Below you will find 20 crystals of space group I-42m that contain sulfur with their band gap, density and lattice parameter a, all of them computed with PBE in VASP.

```
crystal      band gap (eV)  density (g/cm³)  a (Å)
ZnAg2GeS4             0.49              4.5   5.40
Cu3SbS4               0.00              4.6   5.44
TiCu4S4               1.43              4.5   5.46
ZnAu2GeS4             0.00              6.3   5.46
MnCu2SnS4             0.00              4.3   5.51
ZnAg2SnS4             0.20              4.7   5.56
HfCu4S4               1.48              5.5   5.56
CdCu2SnS4             0.00              4.6   5.63
Cu2HgSnS4             0.00              5.4   5.64
Li2TiCu2S4            1.48              3.2   5.68
Ag3PS4                0.94              4.5   5.69
Li2Cu2WS4             0.00              4.6   5.76
NaMn2InS4             1.56              3.3   5.84
HfSn3S8               0.00              4.9   6.14
Zr2HfTiS8             0.72              4.5   6.19
NaAg2SbS4             0.68              3.9   6.23
Zr3HfS8               0.96              4.7   6.24
SrLi2SnS4             2.46              3.2   6.70
In2TlSbS4             0.70              4.8   7.79
Ba3Sr3Pb2SO           0.00              5.3   7.97
```

Of all the crystals here, Ba3Sr3Pb2SO has the largest lattice parameter a (7.97 Å), while ZnAg2GeS4 has the smallest (5.40 Å). I don't see a clear connection between the lattice parameter a and the band gap in these results. MnCu2SnS4 and HfCu4S4 are a useful pair here: almost the same lattice parameter a (5.51 Å versus 5.56 Å), but a clearly different band gap (0.00 eV versus 1.48 eV). Taking the 8 crystals that contain copper on their own, their lattice parameter a averages 5.58 Å, against 6.27 Å for the rest.